**Maximum shift of a host atom, outward shift of the neighbours and gap between filled and empty levels in a set of point defects in crystals that contain gallium**

Listed here are 8 point defects in crystals that contain gallium together with their maximum shift of a host atom, outward shift of the neighbours and gap between filled and empty levels. The values come from r2SCAN calculations run in the unnamed plane-wave code.

| crystal | crystal structure | defect | max. shift of a host atom (Å) | mean outward shift of neighbours (Å) | gap between filled and empty levels (eV) |
|---|---|---|---|---|---|
| AlGa3In3Sb7 | R3m | Ga-on-Sb antisite (site 6 of 7), cell of 42 atoms | 0.201 | -0.164 | 0.000 |
| AlGaO3 | Cc | Ga-on-Al antisite, cell of 30 atoms | 0.170 | 0.071 | 3.904 |
| GaInAsP | Pmm2 | Ga vacancy (site 2 of 3), cell of 23 atoms | 0.127 | -0.062 | 0.000 |
| Ga2CdSe4 | I-4 | Se vacancy, cell of 34 atoms | 0.644 | -0.157 | 2.011 |
| AlGa2N3 | Cm | N vacancy (site 3 of 6), cell of 35 atoms | 0.102 | -0.068 | 0.000 |
| Sc2GaInN4 | P3m1 | Ga-on-In antisite, cell of 32 atoms | 0.161 | -0.157 | 1.842 |
| GaInSbP | P222_1 | In-on-Sb antisite, cell of 32 atoms | 0.190 | -0.028 | 0.000 |
| Al6GaP7 | Cm | Al vacancy (site 5 of 6), cell of 41 atoms | 0.032 | 0.006 | 0.311 |

In this table, the outward shift of the neighbours and the gap between filled and empty levels show no clear relation to each other. The 3 crystals that contain phosphorus have a mean gap between filled and empty levels of 0.104 eV, while the others have a mean of 1.551 eV.